The table below gives calculated maximum shift of a host atom, density of states near the Fermi level and defect formation energy for 9 carbon interstitials, obtained with PBEsol as implemented in the unnamed code.

| crystal | crystal structure | defect | max. shift of a host atom (Å) | DOS within 0.4 eV of the Fermi level (states/eV per atom) | defect formation energy (eV) |
|---|---|---|---|---|---|
| Ta5Si3 | P6_3/mcm | C interstitial, cell of 33 atoms | 0.06 | 0.464 | -3.049 |
| Zr3C2 | R-3c | C interstitial, cell of 31 atoms | 0.12 | 0.504 | -1.638 |
| ThAl3 | P6_3/mmc | C interstitial, cell of 25 atoms | 0.15 | 0.490 | 0.889 |
| ZrTiSiGe | Pm | C interstitial, cell of 33 atoms | 0.15 | 0.397 | 1.668 |
| W2C | Pbcn | C interstitial, cell of 25 atoms | 0.15 | 0.490 | 1.842 |
| Li | fcc | C interstitial, cell of 37 atoms | 0.13 | 0.462 | 1.856 |
| YC6 | P6_3/mmc | C interstitial, cell of 43 atoms | 0.87 | 0.202 | 2.619 |
| Y2BiO2 | I4/mmm | C interstitial, −0.75% biaxial strain in the (001) plane, cell of 26 atoms | 0.33 | 0.240 | 3.710 |
| Tl2Au | I4/mcm | C interstitial, cell of 25 atoms | 0.47 | 0.395 | 3.752 |

Crystals with a higher defect formation energy generally also have a larger maximum shift of a host atom, although the pattern is not without exceptions. One counter-example is the C interstitial in Li, whose defect formation energy of 1.856 eV is higher than the 0.889 eV of the C interstitial in ThAl3. Even so, its maximum shift of a host atom is smaller, at 0.13 Å compared with 0.15 Å. The C interstitial in Tl2Au has the highest defect formation energy of all entries, at 3.752 eV. At the other end is the C interstitial in Ta5Si3, with -3.049 eV.

The defects are treated as neutral. Atoms added or removed are taken from or returned to the pure elements.